Table: formation energy and volume per atom of crystals that contain erbium

Here are formation energy and volume per atom for 10 crystals that contain erbium. None of these are measured. They were calculated with PBE in VASP 6.6.1. The mean atomic mass does not depend on the method. It follows from the formula.

| crystal | structure | formation energy (eV/atom) | mean atomic mass (u) | volume per atom (Å³) |
|---|---|---|---|---|
| Er2Ga12Ni | P4/nbm | -0.336 | 82.0 | 18.40 |
| Er3Mn3Sb4 | Fdd2 | -0.372 | 115.4 | 23.21 |
| ErAl10Fe2 | Cmcm | -0.350 | 42.2 | 15.54 |
| ErMn9Cd2 | P4/mbm | 0.160 | 73.9 | 14.86 |
| Er2AlFe2Si4 | Cmce | -0.508 | 65.1 | 15.74 |
| Er5Ni2Sb | I4/mcm | -0.554 | 134.4 | 23.61 |
| Er6GaNi2 | Immm | -0.388 | 132.3 | 23.70 |
| Er2Mn2Rh3C4 | Fmmm | -0.228 | 72.8 | 12.05 |
| Er2MnC4 | Ibam | -0.282 | 62.5 | 12.71 |
| ErNiSi4 | Pbam | -0.244 | 56.4 | 17.44 |

As a rule, a higher formation energy comes with a smaller volume per atom. The rule is not strict. Compare Er2Ga12Ni with Er2AlFe2Si4. Er2Ga12Ni has the higher formation energy: -0.336 eV/atom against -0.508 eV/atom. Its volume per atom is larger, though: 18.40 Å³ against 15.74 Å³. The volume per atom ranges from 12.05 Å³ for Er2Mn2Rh3C4 to 23.70 Å³ for Er6GaNi2. Consider the 4 crystals that contain nickel. On average their volume per atom is 20.79 Å³. The remaining crystals average 15.69 Å³.